### Calculated outward shift of the neighbours, defect formation energy and maximum shift of a host atom of selenium vacancies

Calculations with PET-OMat-S+D3(BJ) in UPET gave the outward shift of the neighbours, defect formation energy and maximum shift of a host atom shown below for 11 selenium vacancies.

```
crystal     crystal structure                                                                                 defect  mean outward shift of neighbours (Å)  defect formation energy (eV)  max. shift of a host atom (Å)
Cd5Se2S3                  R3m                                             Se vacancy (site 2 of 2), cell of 29 atoms                                -0.370                          2.57                          0.566
In2SeS                    R3m                                                           Se vacancy, cell of 27 atoms                                -0.341                          2.04                          0.388
GaInSe2                     –                                     Se vacancy (next to 3 In), sheet, cell of 35 atoms                                -0.302                          1.83                          0.347
Sb2TeSeS                  R3m                                                           Se vacancy, cell of 34 atoms                                -0.188                          1.74                          0.347
Bi4Se3                   R-3m                                             Se vacancy (6-fold site), cell of 27 atoms                                -0.153                          2.09                          0.195
WMoSe4                  P-6m2  Se vacancy (next to 3 W), +0.75% biaxial strain in the (0001) plane, cell of 23 atoms                                -0.054                          3.51                          0.058
Mo4SeS7                  P3m1                                                           Se vacancy, cell of 47 atoms                                -0.013                          2.84                          0.039
MoSeS                   P-3m1                                                           Se vacancy, cell of 23 atoms                                -0.009                          2.96                          0.050
ZrHfSe4                 P-3m1                                            Se vacancy (next to 3 Hf), cell of 23 atoms                                 0.054                          3.66                          0.055
ZrHf2Se2S4               C2/m                                                           Se vacancy, cell of 26 atoms                                 0.254                          3.01                          0.256
HfSeS                  P2_1/m                                                           Se vacancy, cell of 23 atoms                                 0.293                          3.11                          0.299
```

The Se vacancy in ZrHfSe4 has the highest defect formation energy in the table, 3.66 eV, and the Se vacancy in Sb2TeSeS the lowest, 1.74 eV. As a rule, the outward shift of the neighbours is larger for the crystals whose defect formation energy is higher. The Se vacancy in Cd5Se2S3 departs from the tendency relative to the Se vacancy in Sb2TeSeS: a higher defect formation energy (2.57 eV against 1.74 eV) with a smaller outward shift of the neighbours (-0.370 Å against -0.188 Å). The Se vacancy in WMoSe4 also runs against the tendency. Its defect formation energy is higher than that of the Se vacancy in MoSeS (3.51 eV against 2.96 eV), yet its outward shift of the neighbours is smaller than that of the Se vacancy in MoSeS (-0.054 Å against -0.009 Å). Mean defect formation energy: 3.26 eV for the 3 crystals that contain hafnium, 2.45 eV for the rest. The defects are neutral. Their energies are for atoms exchanged with the pure elements.